### Fermi velocity and density of states near the Fermi level across a set of crystals with the rock-salt structure

For this report, 13 crystals with the rock-salt structure were studied. Their Fermi velocity and density of states near the Fermi level, as calculated with LAK in VASP, are shown in the table. The crystal structures used here had been relaxed beforehand with a different method, PBEsol. The mean atomic mass does not come from the calculations, since it is fixed by the chemical formula.

| crystal | mean Fermi velocity (×10⁵ m/s) | mean atomic mass (u) | DOS within 0.2 eV of the Fermi level (states/eV per atom) |
|---|---|---|---|
| HgS | 4.86 | 116 | 0.349 |
| TaN | 10.16 | 97 | 0.388 |
| TaC | 10.50 | 96 | 0.289 |
| HfN | 11.26 | 96 | 0.289 |
| NbP | 7.84 | 62 | 0.652 |
| MoN | 6.07 | 55 | 0.815 |
| ZrN | 10.72 | 53 | 0.313 |
| NbC | 8.72 | 52 | 0.340 |
| GeC | 7.00 | 42 | 0.355 |
| CuO | 4.67 | 40 | 0.719 |
| FeO | 3.55 | 36 | 0.568 |
| CrN | 2.50 | 33 | 0.393 |
| TiN | 7.59 | 31 | 0.392 |

The Fermi velocity ranges from 2.50 ×10⁵ m/s for CrN up to 11.26 ×10⁵ m/s for HfN. The Fermi velocity and the density of states near the Fermi level tend to move in opposite directions, so a higher Fermi velocity usually comes with a lower density of states near the Fermi level.

NbP departs from this tendency: its Fermi velocity is higher than that of HgS (7.84 ×10⁵ m/s against 4.86 ×10⁵ m/s), yet its density of states near the Fermi level is higher (0.652 states/eV per atom against 0.349 states/eV per atom). The series TiN 7.59 ×10⁵ m/s, ZrN 10.72 ×10⁵ m/s, HfN 11.26 ×10⁵ m/s changes only one element, which moves down a group of the periodic table. The Fermi velocity increases at each step.